Computed volume per atom and shear modulus, crystals of two elements

Calculated values of volume per atom and shear modulus follow for 11 crystals of two elements. Method: PBE+D3(BJ). Program: unnamed code.

| crystal | structure | volume per atom (Å³) | shear modulus (GPa) |
|---|---|---|---|
| BP | R-3m | 11.495 | 164.00 |
| PtSe2 | CdI2 type | 19.767 | 44.00 |
| ZnO | wurtzite | 12.056 | 39.29 |
| ZnO | zinc blende | 12.040 | 38.43 |
| HfSe2 | Pca2_1 | 22.349 | 37.53 |
| P2Se3 | C2/m | 21.048 | 26.94 |
| P2S3 | C2/m | 18.669 | 25.89 |
| ZrTe2 | CdI2 type | 28.358 | 25.68 |
| Se2S | C2 | 23.883 | 14.85 |
| CdSe | wurtzite | 28.560 | 13.36 |
| CaCl2 | CdI2 type | 27.526 | 9.33 |

BP has the highest shear modulus in the table, at 164.00 GPa, and CaCl2 the lowest, at 9.33 GPa. Broadly, as the shear modulus rises here, the volume per atom falls.

PtSe2 and ZnO (zinc blende) are an exception. The shear modulus of PtSe2, 44.00 GPa, exceeds that of ZnO (zinc blende), 38.43 GPa, yet the volume per atom of PtSe2 is larger: 19.767 Å³ against 12.040 Å³. The shear modulus hardly differs between P2S3 and ZrTe2, 25.89 GPa and 25.68 GPa. Their volume per atom does: 18.669 Å³ and 28.358 Å³. The 3 crystals that contain phosphorus have a mean shear modulus of 72.28 GPa. The others average 27.81 GPa.